We ran PBE calculations in SIESTA for 19 crystals of space group P3m1. The table shows the resulting band gap, effective electron mass and formation energy. The mean atomic mass is not a calculated result. It follows from the formula.

```
crystal        band gap (eV)  mean atomic mass (u)  electron mass (mₑ)  formation energy (eV/atom)
Si5GeC6                1.684                  23.8                0.45                     -0.1153
Zn5HgTe6               0.512                 107.8                0.06                     -0.2854
ZnCd3Hg2Te6            0.304                 130.8                0.03                     -0.2942
Tl9Sb2AsS9             1.480                 116.5                0.53                     -0.3769
Al3Ga3As5P             0.957                  58.0                0.07                     -0.4446
Zn2TeSe                0.708                  84.3                0.10                     -0.4878
Mg3ZnHg2Te6            0.759                 108.8                0.09                     -0.5582
Zn5PbSe6               0.787                  84.0                0.88                     -0.5880
Al3AsP2                1.386                  36.3                0.33                     -0.5962
CdZnS2                 1.453                  60.5                0.15                     -0.7949
Mg5Cd3S8               1.895                  44.7                0.24                     -1.2125
Cs3BiSbBr9             2.325                 103.5                0.45                     -1.4896
Mg2ZnCdO4              0.947                  36.3                0.23                     -1.9145
BaSrCaMgSn2O8          2.074                  46.8                0.36                     -2.2176
BaSrCaMgGe2O8          3.608                  40.2                0.38                     -2.4615
MgBeO2                 3.808                  16.3                0.54                     -2.5169
LaAlO3                 2.136                  42.8                0.37                     -2.7421
YScAl2O6               2.964                  28.4                0.43                     -2.9535
BaSrCaMgSi2O8          4.740                  33.8                0.41                     -3.0254
```

The effective electron mass is largest for Zn5PbSe6 (0.88 mₑ) and smallest for ZnCd3Hg2Te6 (0.03 mₑ). Compare the effective electron mass and band gap columns. Mostly, where the effective electron mass is larger, the band gap is larger too.

Compare Zn5PbSe6 (effective electron mass 0.88 mₑ, band gap 0.787 eV) with BaSrCaMgSn2O8 (effective electron mass 0.36 mₑ, band gap 2.074 eV). Zn5PbSe6 has the larger effective electron mass, yet the smaller band gap. Going down a group gives this series: BaSrCaMgSi2O8 0.41 mₑ, BaSrCaMgGe2O8 0.38 mₑ, BaSrCaMgSn2O8 0.36 mₑ. The effective electron mass drops with every step. Compare Tl9Sb2AsS9 and MgBeO2. The effective electron mass is nearly equal (0.53 mₑ and 0.54 mₑ). The band gap, however, is 1.480 eV and 3.808 eV. 4 crystals in the table contain tellurium. Their mean effective electron mass is 0.07 mₑ. For the others, the mean is 0.39 mₑ.